## Crystals that contain gallium and their minimum optical phonon frequency, elastic constant C13 and maximum zone-centre phonon frequency without LO shift

The table lists 10 crystals that contain gallium. For each, it gives the minimum optical phonon frequency, elastic constant C13 and maximum zone-centre phonon frequency without LO shift. All values were calculated with PET-OMat-S in UPET 0.3.1.

```
crystal      structure  min. optical phonon at Γ (cm⁻¹)  C13 (GPa)  max. phonon at Γ, no LO shift (cm⁻¹)
Al5GaN6             R3                              198         88                                702.88
Al2GaAsN4        I-42m                              133        125                                621.59
Al3GaNi4        P4/mmm                              113        137                                349.92
Al2Ga2In3P7        R3m                               35         36                                439.33
GaInSb2         P4/mmm                              -34         18                                145.54
YTiGa           P4/nmm                               93         45                                228.50
GaIn5P6           P31m                               55         28                                333.48
GaInBiAs           R3m                               34         19                                221.83
Ga3Ag2           P-3m1                               47         55                                164.67
Ga5B2N7            R3m                               68         91                               1132.77
```

The top value of the elastic constant C13 belongs to Al3GaNi4: 137 GPa. The bottom value belongs to GaInSb2: 18 GPa. There is a trend here. Where the minimum optical phonon frequency is higher, the elastic constant C13 is mostly higher as well. Not every pair fits. Al5GaN6 has the higher minimum optical phonon frequency, 198 cm⁻¹ compared with 113 cm⁻¹ for Al3GaNi4. Its elastic constant C13, 88 GPa, is lower than the 137 GPa of Al3GaNi4. This table has a convention worth knowing. Imaginary frequencies appear as negative values. When one shows up, the structure is not stable in this form.